Crystals of space group I-4m2: calculated density, band gap and volume per atom

We used VASP with MS2 to calculate the density, band gap and volume per atom of 17 crystals of space group I-4m2, and the table summarizes what came out.

```
crystal    density (g/cm³)  band gap (eV)  volume per atom (Å³)
Hg3Te2Se             7.937          0.000                32.635
Cd3Hg2Se5            6.509          0.148                28.910
SnPb                 9.377          0.000                28.859
AlIn2As3             5.059          0.728                26.334
Ge4Sn                5.393          0.000                25.202
AlGa2As3             4.766          1.374                22.715
HfPtRuSi2           11.615          0.000                15.177
Y2VAsO8              4.488          3.633                13.310
Y2GaInN4             6.677          1.650                13.006
Y2AlInN4             6.118          1.748                12.745
HfGeO4               7.092          3.249                12.296
NbWO4                8.329          0.000                11.322
TaWO4               10.618          0.000                11.176
HfSi2SnO8            6.267          3.462                10.628
VWO4                 8.042          0.000                10.283
HfSi2GeO8            5.989          1.928                10.058
AlB2N3               3.462          3.615                 7.245
```

For the 3 crystals that contain tungsten, the mean band gap comes to 0.000 eV, and for the rest it comes to 1.538 eV. On the whole, crystals with a higher density tend to have a smaller band gap, although the trend is not without exceptions. HfGeO4 and Ge4Sn run against this tendency. Although the density of HfGeO4 is higher, 7.092 g/cm³ as against 5.393 g/cm³, its band gap (3.249 eV) is larger than that of Ge4Sn (0.000 eV).